### Substitution energy and maximum gap near the Fermi level of point defects in crystals that contain molybdenum

We calculated the substitution energy and maximum gap near the Fermi level of 11 point defects in crystals that contain molybdenum. The method was rev-vdW-DF2, and the program was Quantum ESPRESSO.

```json
[
  {"crystal": "MoO3", "crystal structure": "P2_1/m", "defect": "W-doped, cell of 32 atoms", "substitution energy (eV)": -0.52, "max. gap near the Fermi level (eV)": 1.7},
  {"crystal": "W3MoSe8", "crystal structure": "P-6m2", "defect": "S-doped, cell of 36 atoms", "substitution energy (eV)": -0.60, "max. gap near the Fermi level (eV)": 0.9},
  {"crystal": "WMoTe2Se2", "crystal structure": "P3m1", "defect": "S-doped, cell of 24 atoms", "substitution energy (eV)": -0.42, "max. gap near the Fermi level (eV)": 0.7},
  {"crystal": "MoTeSe", "crystal structure": "P-6m2", "defect": "W-doped, cell of 24 atoms", "substitution energy (eV)": 0.35, "max. gap near the Fermi level (eV)": 0.6},
  {"crystal": "MoTe2", "crystal structure": "P6_3/mmc", "defect": "I-doped, cell of 24 atoms", "substitution energy (eV)": 0.59, "max. gap near the Fermi level (eV)": 0.6},
  {"crystal": "Mo4Te5Se3", "crystal structure": "Pm", "defect": "S-doped, cell of 24 atoms", "substitution energy (eV)": -0.37, "max. gap near the Fermi level (eV)": 0.5},
  {"crystal": "WMoTe3Se", "crystal structure": "P3m1", "defect": "S-doped, cell of 24 atoms", "substitution energy (eV)": -0.37, "max. gap near the Fermi level (eV)": 0.5},
  {"crystal": "Mo2Te3Se", "crystal structure": "P3m1", "defect": "Br-doped, cell of 24 atoms", "substitution energy (eV)": 0.35, "max. gap near the Fermi level (eV)": 0.5},
  {"crystal": "WMoTe4", "crystal structure": "P-6m2", "defect": "Sb-doped, +1% biaxial strain in the (0001) plane, cell of 24 atoms", "substitution energy (eV)": 1.17, "max. gap near the Fermi level (eV)": 0.4},
  {"crystal": "WMoTe3S", "crystal structure": "P3m1", "defect": "Br-doped, cell of 24 atoms", "substitution energy (eV)": 0.94, "max. gap near the Fermi level (eV)": 0.3},
  {"crystal": "Mo2TeSeS2", "crystal structure": "P3m1", "defect": "P-doped, cell of 24 atoms", "substitution energy (eV)": -0.08, "max. gap near the Fermi level (eV)": 0.3}
]
```

- Sb-doped WMoTe4 has the highest substitution energy in the table, 1.17 eV. S-doped W3MoSe8 has the lowest, -0.60 eV.
- The table shows a trend. When the maximum gap near the Fermi level is larger, the substitution energy is mostly lower.
- Compare I-doped MoTe2 and P-doped Mo2TeSeS2: maximum gap near the Fermi level 0.6 eV and 0.3 eV, substitution energy 0.59 eV and -0.08 eV. Here the crystal with the larger maximum gap near the Fermi level has the higher substitution energy, against the trend.
- W-doped MoTeSe and S-doped Mo4Te5Se3 also break the trend. The maximum gap near the Fermi level of W-doped MoTeSe is larger, at 0.6 eV against 0.5 eV. But the substitution energy of W-doped MoTeSe is higher, at 0.35 eV against -0.37 eV.
- Of the crystals here, 7 contain selenium. For them the mean substitution energy is -0.16 eV, against 0.54 eV for the others.

The defects are neutral. Their energies are for atoms exchanged with the pure elements.